The minimum optical phonon frequency and volume per atom shown for these 17 crystals that contain platinum come from EAM calculations run in LAMMPS.

| crystal | min. optical phonon at Γ (cm⁻¹) | volume per atom (Å³) |
|---|---|---|
| NiCuPt (half-Heusler) | 171.1 | 13.71 |
| Al2Pt (I4/mmm) | 164.7 | 15.74 |
| Pd3Pt (Cu3Au type) | 121.3 | 14.63 |
| Fe3Ni2Pt (C2/m) | 113.6 | 11.54 |
| AlPtW6 (Pm-3) | 108.2 | 16.71 |
| FeCoPt2 (P4/mmm) | 102.8 | 12.86 |
| PtMo (P4/mmm) | 101.4 | 15.80 |
| Fe6AgPt (P4/mmm) | 97.4 | 12.77 |
| Fe2Ni3Pt3 (P4mm) | 93.3 | 12.21 |
| Fe9CoPdPt (Pm) | 90.7 | 11.78 |
| AlAgPt2W12 (P2/m) | 87.8 | 16.73 |
| NiCu2Pt (Pmm2) | 85.0 | 11.77 |
| Fe2NiPdPt2 (Cm) | 73.2 | 12.84 |
| Cu3AgPt2 (Pm) | 63.5 | 13.52 |
| CoPd6Pt (R-3m) | 62.6 | 14.66 |
| FeCo2Pt (Cm) | 59.9 | 11.82 |
| Co2PdPt (Cmmm) | 58.7 | 12.95 |

The largest volume per atom is found for AlAgPt2W12 and the smallest for Fe3Ni2Pt, with 16.73 Å³ and 11.54 Å³. The volume per atom does not follow the minimum optical phonon frequency in any clear way here. For FeCoPt2 and PtMo, the minimum optical phonon frequency is close, at 102.8 cm⁻¹ and 101.4 cm⁻¹. The volume per atom, at 12.86 Å³ and 15.80 Å³, is not. Crystals that contain aluminium, 3 in number, average 16.39 Å³ in volume per atom. The remaining ones average 13.06 Å³.